Mean nearest-neighbour distance and density of states near the Fermi level of crystals of space group R-3m from calculation

We calculated the mean nearest-neighbour distance and density of states near the Fermi level of 16 crystals of space group R-3m with rVV10 in the unnamed plane-wave code. The results are collected in the table. The mean atomic mass is not a calculated result but follows directly from the formula. Not all of these crystals are necessarily accessible in practice. The calculations do not address this, and some structures are purely hypothetical.

| crystal | mean nearest-neighbour distance (Å) | mean atomic mass (u) | DOS within 0.2 eV of the Fermi level (states/eV per atom) |
|---|---|---|---|
| Si2C3 | 1.751 | 18.44 | 0.2 |
| Ge2C3 | 1.790 | 36.26 | 0.2 |
| MnS2 | 2.354 | 39.69 | 0.3 |
| Sn2C3 | 1.911 | 54.69 | 0.2 |
| AlAuCl4 | 2.619 | 60.96 | 1.1 |
| TiSe2 | 2.583 | 68.60 | 0.3 |
| Sb2As2S3 | 2.706 | 69.93 | 0.2 |
| Sc2GeTe2Se2 | 2.757 | 82.24 | 0.8 |
| GeSb2Se4 | 2.835 | 90.29 | 0.2 |
| AlAuBr4 | 2.771 | 90.59 | 1.0 |
| Ga2Te2Se | 2.796 | 94.72 | 0.4 |
| In3Ge2 | 3.191 | 97.94 | 0.5 |
| Zr2AlRh4Pb | 2.680 | 103.53 | 0.7 |
| Zr2AlRh4Bi | 2.677 | 103.76 | 0.5 |
| In2Te3 | 3.011 | 122.49 | 0.3 |
| Ge2Pb3 | 3.227 | 153.37 | 0.5 |

- Among these crystals, the mean nearest-neighbour distance is largest for Ge2Pb3, at 3.227 Å, and smallest for Si2C3, at 1.751 Å.
- As a tendency, the mean atomic mass is higher for the crystals with a larger mean nearest-neighbour distance.
- The tendency fails for GeSb2Se4 and Zr2AlRh4Bi. Although GeSb2Se4 has the larger mean nearest-neighbour distance, 2.835 Å against 2.677 Å, its mean atomic mass of 90.29 u is lower than the 103.76 u of Zr2AlRh4Bi.
- A similar mean nearest-neighbour distance does not imply a similar mean atomic mass: In3Ge2 and Ge2Pb3 have 3.191 Å and 3.227 Å in the first, but 97.94 u and 153.37 u in the second.